# Bulk modulus and shear modulus for a set of crystals of four elements

Below are bulk modulus and shear modulus of 14 crystals of four elements. They come from PET-MAD-S 1.6 calculations run in UPET. No calculation was needed for the mean atomic mass. The formula gives it.

| crystal | bulk modulus (GPa) | mean atomic mass (u) | shear modulus (GPa) |
|---|---|---|---|
| YScAl2N4 (P2/m) | 202.8 | 30.48 | 136.65 |
| Nb2V2CN3 (Cm) | 259.3 | 42.72 | 115.13 |
| TaNbVC3 (P-3m1) | 243.5 | 60.14 | 156.33 |
| Cd2BiAsS6 (P-31c) | 44.8 | 70.11 | 16.07 |
| Zn4HgSe2S3 (Cm) | 64.1 | 71.62 | 27.09 |
| Cs2SnBr3Cl3 (R3m) | 11.0 | 81.18 | 5.13 |
| Cs6ZnSnS6 (Cm) | 17.5 | 83.85 | 6.69 |
| Ba2ZnAsN (P2_1/m) | 46.4 | 85.79 | 25.66 |
| CdSn2Pb3S6 (Pm) | 42.6 | 96.98 | 20.58 |
| AlCdAgTe3 (Cm) | 43.2 | 105.01 | 15.32 |
| Cs2LiInI6 (P4/mmm) | 13.3 | 114.90 | 8.63 |
| Cs4Ag2BiSb (Amm2) | 14.8 | 134.76 | 5.98 |
| Cs2AgBiSb2 (P-4m2) | 17.7 | 137.70 | 7.25 |
| AlAuPt10As2 (Pmmm) | 189.1 | 166.04 | 56.20 |

Where the bulk modulus is higher, the shear modulus is usually higher too. The tendency does not hold for Cs6ZnSnS6 and Cs2LiInI6. Cs6ZnSnS6 has a higher bulk modulus (17.5 GPa vs. 13.3 GPa). Its shear modulus is nonetheless lower (6.69 GPa vs. 8.63 GPa).